**Calculated mean nearest-neighbour distance and density for crystals that contain oxygen**

The values in this table were calculated, not taken from elsewhere: mean nearest-neighbour distance and density for 13 crystals that contain oxygen, from MACE-MPA-0+D3(BJ) runs in MACE 0.3.16. The mean atomic mass did not need a calculation and simply followed from the chemical formula.

```
crystal           mean atomic mass (u)  mean nearest-neighbour distance (Å)  density (g/cm³)
SiO2 (Ima2)                       20.0                                1.620              1.9
HfSiSnO6 (P2)                     46.8                                1.765              3.9
TaSbO5 (I4mm)                     54.7                                1.908              4.8
HfTiSi2O8 (P2)                    34.2                                1.807              5.4
NaTaSO2 (P4/mmm)                  53.6                                2.239              5.8
ScAlIn2O6 (R3)                    39.8                                1.992              5.8
InO (I4/mmm)                      65.4                                2.210              5.8
ZnCdO2 (R3m)                      52.4                                2.034              6.1
Li2TaAsO6 (R-3)                   36.6                                1.888              6.2
Sr2HfSnO6 (P4/m)                  56.8                                2.177              7.0
HfSiO4 (Pmmm)                     45.1                                1.886              7.2
ZnPbO2 (P2_1/m)                   76.1                                2.064              7.6
YTaO4 (P2_1)                      55.6                                2.044              7.7
```

Crystals with a higher mean atomic mass mostly had a larger mean nearest-neighbour distance as well. This did not hold for HfSiSnO6 compared with Li2TaAsO6. With a higher mean atomic mass of 46.8 u against 36.6 u, HfSiSnO6 still had a smaller mean nearest-neighbour distance, 1.765 Å against 1.888 Å.

Another exception was ZnPbO2. Its mean atomic mass of 76.1 u was higher than the 53.6 u of NaTaSO2, but its mean nearest-neighbour distance, 2.064 Å, was smaller than the 2.239 Å of NaTaSO2. The smallest mean nearest-neighbour distance belonged to SiO2 (1.620 Å) and the largest mean nearest-neighbour distance to NaTaSO2 (2.239 Å).